**Density of states near the Fermi level and work function for a set of films with (001) faces**

The density of states near the Fermi level and work function in the following table were computed in VASP with PBEsol, for 7 films with (001) faces.

```
crystal,crystal structure,film,DOS within 0.2 eV of the Fermi level (states/eV per atom),work function (eV)
Zr3CN2(001),Immm,4.9 Å,0.3,2.67
TiN(001),rock salt,6.3 Å,0.4,2.96
TaNi2(001),I4/mmm,11.7 Å,0.6,5.16
TaReW(001),–,"14 Å, Re at the surface",0.6,4.74
NbCr2B3(001),–,"9 Å, Nb at the surface",0.7,3.82
CuSe2(001),Pa-3,6.1 Å,0.9,5.25
CoB(001),Pnma,5.8 Å,0.9,5.16
```

The work function ranges from 2.67 eV for Zr3CN2(001) to 5.25 eV for CuSe2(001). Crystals with a larger work function mostly have a higher density of states near the Fermi level as well. TaNi2(001) and NbCr2B3(001) go against this. The work function of TaNi2(001) is larger (5.16 eV against 3.82 eV), but its density of states near the Fermi level is lower than that of NbCr2B3(001) (0.6 states/eV per atom against 0.7 states/eV per atom).